Results for the formation energy and transverse speed of sound of crystals of three elements

For 9 crystals of three elements, the formation energy and transverse speed of sound were computed at the PET-OMat-S level with UPET 0.3.1. The values are given in the table.

| crystal | structure | formation energy (eV/atom) | transverse speed of sound (km/s) |
|---|---|---|---|
| Zr4HfN5 | I4/m | -1.82 | 3.9 |
| Li4AgCl5 | Immm | -1.67 | 2.4 |
| LaMg2Ge2 | P-3m1 | -0.50 | 2.3 |
| Hf3Ni4Si | Pm | -0.49 | 1.9 |
| V2Ir9W | R3m | -0.46 | 3.2 |
| TiTaSi | P3_212 | -0.41 | 3.1 |
| Ni3SeS | P3 | -0.30 | 2.6 |
| W3Si4Ge2 | Cm | -0.17 | 3.7 |
| HfVW | Imma | -0.12 | 1.9 |

No clear relation between the formation energy and the transverse speed of sound was found in this table.